Each row gives maximum atomic spin moment and defect formation energy for one of 6 point defects in crystals that contain aluminium. The values come from LDA calculations in SIESTA.

| crystal | crystal structure | defect | max. spin moment of an atom (μB) | defect formation energy (eV) |
|---|---|---|---|---|
| Al4In2P5N | Cm | P-on-Al antisite (site 3 of 4), cell of 24 atoms | 0.000 | 2.31 |
| LiAlO2 | R-3m | F interstitial, cell of 29 atoms | 0.473 | 2.13 |
| AlCl3 | – | Al vacancy, sheet, cell of 31 atoms | 0.472 | 8.79 |
| TaAlSi2O8 | I-4m2 | Si vacancy (site 2 of 2), cell of 23 atoms | 0.934 | 11.68 |
| Al2O3 | C2/m | Al vacancy (6-fold site), cell of 29 atoms | 0.460 | 13.38 |
| AlF3 | ReO3 type | Al vacancy, cell of 31 atoms | 0.441 | 18.52 |

The highest defect formation energy is found for the Al vacancy in AlF3, with 18.52 eV. The lowest is found for the F interstitial in LiAlO2, with 2.13 eV. Knowing the defect formation energy of a crystal here says little about its maximum atomic spin moment.

Each defect is neutral. Its energy assumes that atoms are exchanged with the pure elements.